For 11 crystals that contain cobalt, the table gives Debye temperature, shear modulus and longitudinal speed of sound as calculated with PET-OMat-S in UPET.

<table>
<tr><th>crystal</th><th>elastic Debye temperature (K)</th><th>shear modulus (GPa)</th><th>longitudinal speed of sound (km/s)</th></tr>
<tr><td>CaZrCo10 (P6/mmm)</td><td>295</td><td>32.3</td><td>4.911</td></tr>
<tr><td>Al3Co2Ag (P2/m)</td><td>429</td><td>59.2</td><td>5.794</td></tr>
<tr><td>YCoO3 (cubic perovskite)</td><td>591</td><td>95.0</td><td>6.859</td></tr>
<tr><td>Fe7Co5Ni2 (P2/m)</td><td>360</td><td>48.7</td><td>5.272</td></tr>
<tr><td>Co3Mo3Si2Sn2 (Pm)</td><td>353</td><td>56.4</td><td>5.303</td></tr>
<tr><td>In2Co (P4/mmm)</td><td>283</td><td>42.8</td><td>4.245</td></tr>
<tr><td>Th3Co3SnPb2 (Amm2)</td><td>224</td><td>41.7</td><td>3.642</td></tr>
<tr><td>CoNiRu2 (P3m1)</td><td>473</td><td>116.2</td><td>6.024</td></tr>
<tr><td>VCo2 (CdI2 type)</td><td>291</td><td>30.8</td><td>5.185</td></tr>
<tr><td>TiCo5 (R32)</td><td>433</td><td>71.0</td><td>5.648</td></tr>
<tr><td>Al3CoNi (R3m)</td><td>454</td><td>51.6</td><td>6.055</td></tr>
</table>

A higher Debye temperature tends to go with a higher longitudinal speed of sound. Compare CaZrCo10 with VCo2: Debye temperature 295 K against 291 K, longitudinal speed of sound 4.911 km/s against 5.185 km/s. The Debye temperature of CaZrCo10 is higher, and still its longitudinal speed of sound is lower.